Here are formation energies for 15 crystals of space group R3m. The calculations used PBEsol and were carried out in VASP 6.6.1. The mean atomic mass follows directly from the formula of each crystal.

| crystal | mean atomic mass (u) | formation energy (eV/atom) |
|---|---|---|
| Al2In2SbAs5 | 78.0 | −0.1121 |
| Zr2Ti5C3N4 | 36.7 | −1.4712 |
| NaSbSeO | 59.9 | −0.9080 |
| AlGa4As3P2 | 59.3 | −0.3649 |
| Au4PbP10 | 87.0 | −0.1169 |
| Zn5TeSe2S2 | 67.7 | −0.6293 |
| CdCuSeS | 71.7 | −0.2353 |
| Al4InSb4N | 72.4 | 0.0380 |
| AlCuBrN | 46.1 | 0.0026 |
| AlB4P5 | 22.5 | −0.2914 |
| Pb5Te2SeS2 | 143.4 | −0.2973 |
| Ti2Si3Sn2C3 | 45.3 | 0.2868 |
| AgAuSn | 141.2 | 0.0459 |
| SrSnS3 | 60.5 | −0.8068 |
| Si5SnC4 | 30.7 | 0.8196 |

The formation energy ranges from −1.4712 eV/atom for Zr2Ti5C3N4 to 0.8196 eV/atom for Si5SnC4. In this table, formation energy and mean atomic mass show no clear relation. The 4 crystals that contain tin have a mean formation energy of 0.0864 eV/atom. The others have a mean of −0.3987 eV/atom.